Using ABINIT 10.8.3 with PW91, the density and volume per atom were calculated for 16 crystals with the rock-salt structure, and the results are gathered in the table. The mean atomic mass is included for reference. It follows from the formula and is not an outcome of the calculations. PW91 usually gives volumes slightly larger than measured ones, and so densities that are slightly too low.

```
crystal,mean atomic mass (u),density (g/cm³),volume per atom (Å³)
LiH,4,0.8,8.1
TiN,31,5.4,9.6
ZnO,41,6.7,10.1
NbN,53,8.2,10.8
ScN,29,4.3,11.5
HfN,96,13.6,11.7
InN,64,8.2,13.1
NaH,12,1.4,14.3
LiCl,21,2.1,17.1
GeS,52,4.3,20.1
GeSe,76,5.5,22.7
PbS,120,7.4,27.0
GeTe,100,6.1,27.3
PbSe,143,8.0,29.8
BaS,85,4.3,33.1
BaSe,108,4.9,36.6
```

Of all entries, BaSe shows the largest volume per atom, 36.6 Å³, and LiH the smallest, 8.1 Å³. Looking down the table, the crystals with a larger volume per atom mostly show a higher mean atomic mass as well. Not every crystal follows this pattern. Compare LiCl and NbN, whose volume per atom values are 17.1 Å³ and 10.8 Å³, respectively. Although the volume per atom of LiCl is larger, its mean atomic mass (21 u) is lower than that of NbN (53 u).